## Point defects in crystals that contain platinum and their calculated change in volume per atom and distance to the site's neighbours

I used MACE 0.3.16 with MACE-MPA-0 to calculate the change in volume per atom and distance to the site's neighbours of 17 point defects in crystals that contain platinum, and the table lists the results.

```
crystal     crystal structure                      defect  change in volume (%)  mean distance to neighbours (Å)
Al2Cu4Pt                  R3m                      25% Cd                11.059                             2.93
PtSnSe                  P2_13  Bi-doped, cell of 24 atoms                 0.955                             2.74
CoCuPt                   P3m1                    11.1% Ru                 0.772                             2.67
CoNi2PtSi4             P2_1/m                    6.25% Zn                 0.704                             2.58
Pt3Ru5                     C2                    8.33% Au                 0.410                             2.78
Zr2Pt2SiGe                R3m  Ag-doped, cell of 24 atoms                 0.335                             2.69
Ni5Pt3Si8                  Pm  Mn-doped, cell of 32 atoms                 0.043                             2.55
PdPtSi2                Pmn2_1                      25% Zn                -0.100                             2.65
TiPt3              Cu3Au type  Zn-doped, cell of 32 atoms                -0.210                             2.77
HgPt2Se3                P-3m1                    8.33% Au                -0.310                             2.74
GaPt                    P2_13  Si-doped, cell of 32 atoms                -0.407                             2.58
BaPtSi                  P2_13  Fe-doped, cell of 24 atoms                -0.702                             2.34
BaPtP                   P2_13  Sr-doped, cell of 24 atoms                -0.756                             3.69
GdYPt2Bi2                 R3m  Zr-doped, cell of 24 atoms                -1.024                             2.78
FeNiPdPt                 Pmmm                    12.5% Co                -1.028                             2.63
PtRu2                     R32                    12.5% Ni                -1.058                             2.68
CuPtAsS2               Cmc2_1  Ni-doped, cell of 30 atoms                -1.218                             2.41
```

Among these crystals, the change in volume per atom reaches its maximum of 11.059 % for Al2Cu4Pt with 25% Cd and its minimum of -1.218 % for Ni-doped CuPtAsS2. Sorting the crystals by distance to the site's neighbours does not bring their changes in volume per atom into any recognizable pattern. The mean change in volume per atom is 3.538 % for the 3 crystals that contain copper and -0.225 % for the others.